The density of states near the Fermi level and work function of films with (100) faces from calculation

For 10 films with (100) faces, the density of states near the Fermi level and work function were computed at the rev-vdW-DF2 level with CP2K 2026.2. The values are given in the table. The geometries were taken from an earlier relaxation with PBE.

```
crystal        crystal structure    film  DOS within 0.2 eV of the Fermi level (states/eV per atom)  work function (eV)
PtIr(100)                   C2/m  18.0 Å                                                      1.359               5.865
YPt2Si2(100)              P4/nmm   6.3 Å                                                      0.710               4.612
Ti2SiGe3(100)                 C2   6.5 Å                                                      0.677               4.503
LaRuSi3(100)                I4mm   4.3 Å                                                      0.627               4.335
TiGaSb(100)                 Fdd2   6.7 Å                                                      0.891               4.254
LaIrGe3(100)                I4mm   8.9 Å                                                      0.474               4.174
Zr2Au(100)                I4/mmm   8.3 Å                                                      1.013               3.703
LiSc2Ga2(100)             P4/mbm  13.7 Å                                                      0.993               3.643
YScPb(100)                I4/mmm   6.7 Å                                                      1.548               3.616
CaYAgGe(100)                C2/m   5.5 Å                                                      0.636               3.009
```

The extremes of the density of states near the Fermi level were 1.548 states/eV per atom for YScPb(100) and 0.474 states/eV per atom for LaIrGe3(100). Within this set of crystals, the work function showed no clear dependence on the density of states near the Fermi level. A close match in density of states near the Fermi level between LaRuSi3(100) (0.627 states/eV per atom) and CaYAgGe(100) (0.636 states/eV per atom) was not reflected in the work function, which was 4.335 eV and 3.009 eV, respectively. Averaged over the 3 crystals that contain germanium, the density of states near the Fermi level was 0.596 states/eV per atom. The remaining crystals averaged 1.020 states/eV per atom.